How films with (0001) faces that contain oxygen compare: electron affinity, ionisation energy and band gap

This table covers 8 films with (0001) faces that contain oxygen. Its columns show the electron affinity, ionisation energy and band gap. Each value is the result of a calculation with PBE, done in VASP. The atom positions and cell shapes come from an earlier relaxation with PBEsol.

| crystal | crystal structure | film | electron affinity (eV) | ionisation energy (eV) | band gap (eV) |
|---|---|---|---|---|---|
| SiO2(0001) | P3_121 | 10.9 Å | 4.682 | 8.357 | 3.675 |
| SnO2(0001) | P3_221 | 8.3 Å | 5.514 | 7.359 | 1.845 |
| In2O3(0001) | P3_121 | 9.8 Å | 6.289 | 6.865 | 0.576 |
| Sc2O3(0001) | P-3m1 | 22.2 Å | 3.177 | 6.812 | 3.635 |
| CdSnO3(0001) | R-3 | 5.0 Å | 4.038 | 6.063 | 2.025 |
| Rh2O3(0001) | R-3c | 6.9 Å | 4.551 | 4.863 | 0.311 |
| InCu3O2(0001) | R-3m | 13.0 Å | 3.929 | 4.248 | 0.319 |
| Y2O3(0001) | R-3c | 14.9 Å | 1.176 | 3.425 | 2.249 |

There is a clear trend. A higher ionisation energy tends to come with a larger electron affinity. A few crystals may break it. SiO2(0001) and In2O3(0001) go against the trend. The ionisation energy is 8.357 eV for SiO2(0001) and 6.865 eV for In2O3(0001). But the electron affinity is 4.682 eV for SiO2(0001) and 6.289 eV for In2O3(0001), so it is smaller for SiO2(0001).

Similar ionisation energy does not mean similar electron affinity. In2O3(0001) and Sc2O3(0001) show this, with an ionisation energy of 6.865 eV and 6.812 eV but an electron affinity of 6.289 eV and 3.177 eV. At the top for ionisation energy stands SiO2(0001), with 8.357 eV. At the bottom stands Y2O3(0001), with 3.425 eV.